## Comparing transverse speed of sound and linear thermal expansion coefficient at 300 K across crystals of space group P-4m2

The table gives calculated values for 7 crystals of space group P-4m2. It shows the transverse speed of sound and linear thermal expansion coefficient at 300 K. We used PET-OMAD-S in UPET for all of them.

| crystal | transverse speed of sound (km/s) | linear thermal expansion at 300 K (×10⁻⁶/K) |
|---|---|---|
| Ti2NiPtGe2 | 2.94 | 7.3 |
| Zn4Se3S | 2.41 | 7.3 |
| AlGa2InP4 | 3.12 | 4.4 |
| SiGe3 | 3.03 | 4.3 |
| ScAlN2 | 4.26 | 3.7 |
| Si5Ge3 | 3.65 | 3.5 |
| B2PN | 7.67 | 3.2 |

There is a trend in the table. Crystals with a larger linear thermal expansion coefficient at 300 K tend to have a lower transverse speed of sound. The trend does not hold for AlGa2InP4 and SiGe3. AlGa2InP4 has a linear thermal expansion coefficient at 300 K of 4.4 ×10⁻⁶/K and SiGe3 one of 4.3 ×10⁻⁶/K. Still, the transverse speed of sound of AlGa2InP4 is higher: 3.12 km/s against 3.03 km/s.